**Table of band gaps for crystals of three elements**

The table below covers 8 crystals of three elements. Its columns give the band gaps. None of these values was measured. They come from HSE03 calculations in the unnamed plane-wave code. The geometry of each crystal was relaxed earlier, using PBE. The mean atomic mass is listed for comparison. It is worked out from the formula alone.

```
crystal,mean atomic mass (u),band gap (eV)
PbC3O8 (Cmmm),30.94,0.000
TiP2O7 (P2_1),22.18,4.174
BaZrO3 (cubic perovskite),55.31,4.375
Al4GaP5 (R3m),33.25,2.066
Co2RuO4 (Imma),40.42,0.000
TlBiTe2 (R-3m),167.14,0.689
BaLi2Si4 (Ima2),37.65,1.194
VP2O7 (P2_1),22.49,2.472
```

In this table, the mean atomic mass and the band gap show no clear relation. Among the crystals that contain phosphorus, 3 in all, the mean band gap is 2.904 eV. Among the others it is 1.252 eV.